This table lists the formation energy and density of 19 crystals that contain arsenic, calculated with PET-MAD-S 1.6 in UPET 0.3.1.

\begin{tabular}{lrrr}
\hline
crystal & structure & formation energy (eV/atom) & density (g/cm³) \\
\hline
Sn3As4 & Fd-3m & 0.12 & 5.767 \\
In4B4Sb5As3 & Pmm2 & 0.23 & 5.918 \\
Al3InAsP3 & Pmm2 & -0.60 & 3.379 \\
Ga6AsP5 & P3m1 & -0.50 & 4.348 \\
GaInBAs3 & P3m1 & -0.05 & 5.429 \\
In5Sb2As2P & R3m & -0.29 & 5.464 \\
Ga3AsN2 & P3m1 & -0.29 & 5.923 \\
Ga2InBi2As & I-4m2 & -0.11 & 6.719 \\
InSbAsP & Pmm2 & -0.04 & 5.892 \\
Al2In2As3P & Pmm2 & -0.49 & 4.505 \\
MgAl2As2 & R-3m & -0.46 & 3.523 \\
Al2AsN & P3m1 & -0.65 & 3.733 \\
AlB2AsP2 & P3m1 & -0.25 & 3.400 \\
NaBeAs & P6\_3/mmc & -0.54 & 3.161 \\
Na3AsS4 & I-43m & -0.95 & 2.583 \\
Al3Sb2As & Imm2 & -0.36 & 4.064 \\
Al2In2As3P & Cm & -0.48 & 4.493 \\
In4AsP3 & P-43m & -0.37 & 4.934 \\
In3SbAsP & P3m1 & -0.29 & 5.364 \\
\hline
\end{tabular}

Within the table, the formation energy is highest for In4B4Sb5As3, at 0.23 eV/atom, and lowest for Na3AsS4, at −0.95 eV/atom. In general, a higher density is accompanied by a higher formation energy, with some exceptions. Al2In2As3P (Pmm2) and AlB2AsP2 run against the tendency: with a density of 4.505 g/cm³ against 3.400 g/cm³, Al2In2As3P (Pmm2) has the higher density, whereas its formation energy, −0.49 eV/atom against −0.25 eV/atom, is lower. Another exception is found for Ga3AsN2 and GaInBAs3. Of the two, Ga3AsN2 has the higher density, at 5.923 g/cm³ against 5.429 g/cm³, while its formation energy (−0.29 eV/atom) is lower than that of GaInBAs3 (−0.05 eV/atom). Averaged over the 3 crystals that contain boron, the formation energy is −0.02 eV/atom, while the remaining crystals average −0.39 eV/atom. A similar density does not imply a similar formation energy: In4B4Sb5As3 (5.918 g/cm³, 0.23 eV/atom) and Ga3AsN2 (5.923 g/cm³, −0.29 eV/atom) are an example.